# Minimum optical phonon frequency, bulk modulus, Young's modulus and elastic constant C13 of crystals of three elements

Below, 10 crystals of three elements are listed together with their minimum optical phonon frequency, bulk modulus, Young's modulus and elastic constant C13. All values were obtained from calculations with PET-OMat-S in UPET.

| crystal | min. optical phonon at Γ (cm⁻¹) | bulk modulus (GPa) | Young's modulus (GPa) | C13 (GPa) |
|---|---|---|---|---|
| Li6CS (P-6m2) | 120 | 39.12 | 37 | 4.41 |
| Ga5Sb4As (R3m) | 33 | 46.31 | 73 | 21.00 |
| Ge5Sn2Pb3 (I-4m2) | 32 | 40.50 | 56 | 30.92 |
| Y2Sc2Si3 (P-6m2) | 56 | 60.72 | 60 | 41.09 |
| Zr3Ti2Al (R32) | 86 | 91.36 | 99 | 65.71 |
| HfTiB2 (P4/mmm) | 162 | 177.98 | 139 | 75.51 |
| Zr3CN (R3m) | 117 | 162.12 | 224 | 80.91 |
| MnRu3Ge4 (R3) | 106 | 147.34 | 174 | 86.43 |
| Zr2Hf3N5 (I4/mmm) | 86 | 247.43 | 337 | 118.80 |
| Nb2Ni3Ag (R-3m) | 31 | 178.18 | 181 | 129.15 |

No clear relation between the elastic constant C13 and the minimum optical phonon frequency is apparent in this table. The minimum optical phonon frequency ranges from 31 cm⁻¹ for Nb2Ni3Ag to 162 cm⁻¹ for HfTiB2.